## Crystals of space group Fm-3m: elastic constant C11 and longitudinal speed of sound

The elastic constant C11 and longitudinal speed of sound were calculated for 17 crystals of space group Fm-3m. The method is PBE. The program is the unnamed code.

| crystal | C11 (GPa) | longitudinal speed of sound (km/s) |
|---|---|---|
| Tl2WCl6 | 18.0 | 2.0 |
| Cs2HfCl6 | 12.8 | 2.0 |
| Cs2TiCl6 | 13.2 | 2.2 |
| MnFePt6 | 307.7 | 4.4 |
| Li6MnCl8 | 42.9 | 4.6 |
| MnFePd6 | 208.6 | 4.8 |
| Ba2NaRuO6 | 146.6 | 4.9 |
| CaLaBi2O6 | 229.8 | 5.0 |
| TaAlPb2O6 | 261.1 | 5.5 |
| Sr2HfPbO6 | 257.9 | 5.5 |
| ZrMnF6 | 149.0 | 5.8 |
| ZrZnF6 | 161.6 | 6.0 |
| KLaHf2O6 | 337.9 | 6.2 |
| KHf2AlO6 | 307.3 | 6.3 |
| KHf2TiO6 | 344.4 | 6.4 |
| KYHf2O6 | 348.0 | 6.4 |
| KLaZr2O6 | 317.2 | 7.2 |

The elastic constant C11 and the longitudinal speed of sound tend to rise together. A higher elastic constant C11 mostly goes with a higher longitudinal speed of sound. Compare MnFePt6 and ZrMnF6. MnFePt6 has a higher elastic constant C11, 307.7 GPa against 149.0 GPa. Yet its longitudinal speed of sound is lower, 4.4 km/s against 5.8 km/s. These calculations do not show whether all of these crystals can be made. Some exist only on paper.